The table below covers 8 crystals that contain platinum. Its columns give the densities of states near the Fermi level. None of these values was measured. They come from r2SCAN+rVV10 calculations in VASP 6.6.1. The structures used here come from an earlier relaxation with PBEsol. The mean atomic mass is not a calculated result. It follows from the formula.

| crystal | mean atomic mass (u) | DOS within 0.2 eV of the Fermi level (states/eV per atom) |
|---|---|---|
| NiPdPt (P3m1) | 120.1 | 0.76 |
| PtGe (Pnma) | 133.9 | 0.23 |
| Zn3In2Pt3 (Pmm2) | 126.4 | 0.29 |
| Co2NiPt (I4/mmm) | 92.9 | 0.73 |
| Fe3Pt (Cu3Au type) | 90.7 | 0.97 |
| VPt2 (Immm) | 147.0 | 0.63 |
| FeNi2Pt (R-3m) | 92.1 | 0.97 |
| VPt2Si (P2_1/m) | 117.3 | 0.66 |

The 3 crystals that contain nickel have a mean density of states near the Fermi level of 0.82 states/eV per atom. For the others the mean is 0.56 states/eV per atom. In most cases a higher mean atomic mass goes with a lower density of states near the Fermi level. Take NiPdPt and Co2NiPt. The mean atomic mass of NiPdPt is higher, 120.1 u against 92.9 u. But its density of states near the Fermi level is higher, 0.76 states/eV per atom against 0.73 states/eV per atom.